**Crystals with the half-Heusler structure and their calculated lattice parameter a, elastic constant C12 and Poisson's ratio**

We used MACE 0.3.16 with MACE-MPA-0 to calculate the lattice parameter a, elastic constant C12 and Poisson's ratio of 14 crystals with the half-Heusler structure, and the table summarizes what came out.

| crystal | a (Å) | C12 (GPa) | Poisson's ratio |
|---|---|---|---|
| LiZnN | 4.906 | 52.85 | 0.227 |
| LiZnP | 5.755 | 42.27 | 0.240 |
| LiZnAs | 5.987 | 42.80 | 0.272 |
| YNiBi | 6.503 | 58.45 | 0.275 |
| TiNiSi | 5.575 | 102.55 | 0.286 |
| LuAuSn | 6.640 | 71.54 | 0.311 |
| ZrPtGe | 6.195 | 139.32 | 0.348 |
| HfIrAs | 6.128 | 146.46 | 0.358 |
| RuWSi | 5.853 | 225.85 | 0.366 |
| TiRuTe | 6.165 | 141.11 | 0.367 |
| YPdSn | 6.696 | 47.02 | 0.374 |
| ScRhSe | 6.113 | 103.61 | 0.376 |
| PdMoSi | 5.817 | 152.59 | 0.383 |
| PtMoSi | 5.875 | 209.89 | 0.458 |

On the whole, crystals with a higher Poisson's ratio also tend to have a higher elastic constant C12, although the trend is not without exceptions. YPdSn and TiNiSi run against this tendency. Although the Poisson's ratio of YPdSn is higher, 0.374 as against 0.286, its elastic constant C12 (47.02 GPa) is lower than that of TiNiSi (102.55 GPa). A further case is ScRhSe compared with HfIrAs: the Poisson's ratio of ScRhSe is higher (0.376 against 0.358), and still its elastic constant C12 of 103.61 GPa is lower than the 146.46 GPa found for HfIrAs. For the 3 crystals that contain lithium, the mean Poisson's ratio comes to 0.246, and for the rest it comes to 0.355.